### Calculated density and minimum direct gap of crystals of two elements

For 10 crystals of two elements, the density and minimum direct gap were calculated with LAK, using VASP 6.6.1, and are listed below.

```
crystal,density (g/cm³),minimum direct gap (eV)
OsAs2 (Pnnm),10.72,1.2
PtAs2 (Pa-3),10.18,1.0
PbF2 (fluorite),7.64,5.2
SiGe5 (Imm2),4.60,0.8
Nb2O5 (Pmmn),4.28,3.2
SiGe2 (I4_1/amd),4.21,1.0
SiGe2 (C2/m),4.21,1.5
Si3Ge2 (R-3m),3.50,1.2
V2O5 (Pmmn),3.40,2.3
Na2O (antifluorite),2.48,2.7
```

No consistent trend connects the minimum direct gap with the density here. OsAs2 shows the highest density in the table, 10.72 g/cm³. The lowest density, 2.48 g/cm³, belongs to Na2O.